This table holds calculated lattice parameter c, transverse speed of sound, heat capacity at 300 K and lattice parameter b for 9 crystals of space group P2/c. The calculations used PBEsol as implemented in VASP 6.6.1.

```
crystal	c (Å)	transverse speed of sound (km/s)	isobaric heat capacity at 300 K (J/(K·mol of atoms))	b (Å)
NbInO4	5.145	3.225	19	5.7973
ScNbO4	5.076	3.674	19	5.6669
TaInO4	5.169	2.949	19	5.8083
NbAlO4	4.866	4.254	18	5.4430
ScTaO4	5.104	3.280	19	5.6787
YTaSe4	6.747	1.700	24	6.8677
YTaO4	5.287	3.122	19	5.4221
NbGaO4	4.950	3.651	19	5.5736
YTaS4	6.443	2.383	23	6.5379
```

YTaSe4 sits at the bottom in transverse speed of sound with 1.700 km/s. NbAlO4 sits at the top with 4.254 km/s. In most cases, the transverse speed of sound is lower where the lattice parameter c is larger.

ScNbO4 has a larger lattice parameter c than NbGaO4 (5.076 Å against 4.950 Å). Its transverse speed of sound is nevertheless higher: 3.674 km/s against 3.651 km/s. NbAlO4 4.254 km/s, NbGaO4 3.651 km/s, NbInO4 3.225 km/s: one element replaced down the group, the transverse speed of sound down at each step.